Calculated formation energy and volume per atom for crystals that contain niobium

Using SIESTA with WC, we calculated the formation energy and volume per atom for 11 crystals that contain niobium. The table shows what came out.

| crystal | formation energy (eV/atom) | volume per atom (Å³) |
|---|---|---|
| Nb3Ag (Cu3Au type) | 0.24 | 17.5 |
| TaNb3 (Fm-3m) | 0.00 | 17.7 |
| TaNbSb4 (P2/m) | -0.20 | 22.6 |
| TaNb3Ge4Sn2Sb2 (I4mm) | -0.28 | 19.1 |
| TaNbP2 (Cm) | -1.06 | 15.6 |
| HfNb7N8 (Cmmm) | -1.47 | 10.8 |
| NbSeO (Cmmm) | -1.58 | 16.5 |
| Ti3NbN4 (Pm-3m) | -1.96 | 9.8 |
| LaNbPb2O6 (P4/mmm) | -2.05 | 16.0 |
| Sr3Nb2SnO9 (P-3m1) | -2.77 | 13.3 |
| Hf2TiNbO8 (I-42m) | -3.25 | 10.6 |

The volume per atom spans from 9.8 Å³ for Ti3NbN4 to 22.6 Å³ for TaNbSb4. The formation energy and the volume per atom mostly rise together here. The tendency does not hold everywhere. Compare HfNb7N8 and LaNbPb2O6: the formation energy is -1.47 eV/atom for HfNb7N8 and -2.05 eV/atom for LaNbPb2O6, while the volume per atom is 10.8 Å³ for HfNb7N8 and 16.0 Å³ for LaNbPb2O6, so the volume per atom of HfNb7N8 is smaller. Averaged over the 4 crystals that contain tantalum, the volume per atom is 18.8 Å³. For the rest it is 13.5 Å³.